Crystals of space group I4/m that contain oxygen: mean nearest-neighbour distance and density

Using UPET and PET-MAD-S 1.6, I worked out the mean nearest-neighbour distance and density of 14 crystals of space group I4/m that contain oxygen. The results are gathered in the table. I include the mean atomic mass for reference. It depends only on the formula.

```
crystal,mean nearest-neighbour distance (Å),mean atomic mass (u),density (g/cm³)
Sr2ZnWO6,2.07,52,6.9
Ba2CaWO6,2.15,59,6.7
Sr2MgWO6,2.07,48,6.4
Ca2NbSnO6,2.11,39,5.1
TiSnPb2O6,2.11,68,8.8
Sc2ZnSiO6,1.85,28,4.8
Sr2ZrTiO6,2.11,41,5.3
Sr2HfTiO6,2.10,50,6.5
Sr2ZrSnO6,2.17,48,5.9
La2ScAlO6,2.04,45,6.2
PbTiO3,1.91,61,6.9
Sr2TiSnO6,2.10,44,5.8
MoTeO6,1.89,40,5.1
NiO2,1.84,30,4.9
```

Of all the crystals in the table, TiSnPb2O6 has the highest density, 8.8 g/cm³. The lowest density, 4.8 g/cm³, belongs to Sc2ZnSiO6. The mean atomic mass and the density largely move in step: the higher the one, the higher the other, as a rule.

The rule does not hold for Ba2CaWO6 compared with Sr2ZnWO6. Its mean atomic mass is higher (59 u versus 52 u), but its density is lower (6.7 g/cm³ versus 6.9 g/cm³). I find the comparison between Ba2CaWO6 and Sr2ZnWO6 instructive. Ba2CaWO6 has the heavier atoms, but each takes up 14.818 Å³, against 12.485 Å³ in Sr2ZnWO6. Since density is the mean atomic mass divided by the volume per atom, that larger volume is what makes Ba2CaWO6 the less dense crystal.